Each row is one of 12 crystals of four elements, and the columns give its transverse speed of sound and bulk modulus as calculated with PET-OMat-S using UPET.

| crystal | transverse speed of sound (km/s) | bulk modulus (GPa) |
|---|---|---|
| La2AlFeO6 (C2/m) | 3.621 | 109.9 |
| CoPd3Pt2Si3 (Pm) | 1.981 | 166.5 |
| Zr2TaMoC4 (C2/m) | 4.477 | 267.1 |
| Sc2AlGaN4 (P-1) | 5.189 | 199.1 |
| AlIn3Ag4Se8 (C2) | 1.655 | 45.5 |
| MnAlNiIr (Pmmm) | 2.481 | 184.5 |
| Zr2MnMoB8 (Pmmm) | 5.505 | 248.3 |
| Cd4Te2SeS (P4/mmm) | 1.966 | 53.3 |
| FeCoRuGe (R-3m) | 2.711 | 196.1 |
| AlIn3Co2Ni2 (I4mm) | 2.032 | 127.2 |
| Zr2Hf4C5N (Pm) | 3.990 | 232.8 |
| NbAlCuRh (P4mm) | 3.116 | 166.7 |

Start with the extremes: the bulk modulus is highest for Zr2TaMoC4, at 267.1 GPa, and lowest for AlIn3Ag4Se8, at 45.5 GPa. In most cases a crystal with a higher bulk modulus than another also has a higher transverse speed of sound. Not every pair follows this. For MnAlNiIr and La2AlFeO6 the bulk modulus is 184.5 GPa and 109.9 GPa, and the transverse speed of sound is 2.481 km/s and 3.621 km/s, so MnAlNiIr has the higher bulk modulus but the lower transverse speed of sound.